Table of sulfur-doped crystals with distance to the site's neighbours and gap between filled and empty levels

Here we collect distance to the site's neighbours and gap between filled and empty levels of 11 sulfur-doped crystals, each value calculated with r2SCAN using the unnamed code.

| crystal | crystal structure | defect | mean distance to neighbours (Å) | gap between filled and empty levels (eV) |
|---|---|---|---|---|
| CdSe | rock salt | S-doped, cell of 54 atoms | 2.7783 | 0.044 |
| CuBSe2 | I-42d | S-doped, cell of 32 atoms | 1.9596 | 1.703 |
| KCl | rock salt | S-doped, cell of 32 atoms | 3.1976 | 0.000 |
| Ca2AsH | P4/mmm | S-doped, cell of 32 atoms | 3.0773 | 0.000 |
| Ge3N4 | P31c | S-doped, cell of 28 atoms | 2.3439 | 0.450 |
| ZnGeO3 | Pnma | S-doped, cell of 40 atoms | 2.2346 | 2.180 |
| KZn2BBr2O3 | R32 | S-doped, cell of 36 atoms | 1.8631 | 3.967 |
| Li3Bi | Fm-3m | S-doped, cell of 32 atoms | 2.7216 | 0.000 |
| GaCdSbSe | R3m | S-doped, cell of 52 atoms | 2.5549 | 0.000 |
| ZrTi3O8 | C222 | S-doped, cell of 36 atoms | 2.3796 | 2.331 |
| YVO4 | I4_1/a | S-doped, cell of 24 atoms | 2.1399 | 1.887 |

The table shows the gap between filled and empty levels mostly running against the distance to the site's neighbours: larger distance to the site's neighbours, smaller gap between filled and empty levels. S-doped ZrTi3O8 and S-doped CuBSe2 do not fit the tendency. With the larger distance to the site's neighbours (2.3796 Å against 1.9596 Å), S-doped ZrTi3O8 still has the larger gap between filled and empty levels (2.331 eV against 1.703 eV). Likewise, the comparison of S-doped CdSe with S-doped GaCdSbSe runs against the tendency. S-doped CdSe has the larger distance to the site's neighbours, 2.7783 Å compared with 2.5549 Å, but its gap between filled and empty levels of 0.044 eV is larger than the 0.000 eV we compute for S-doped GaCdSbSe. For the 4 entries that contain oxygen, the mean distance to the site's neighbours comes to 2.1543 Å. The other entries give 2.6619 Å.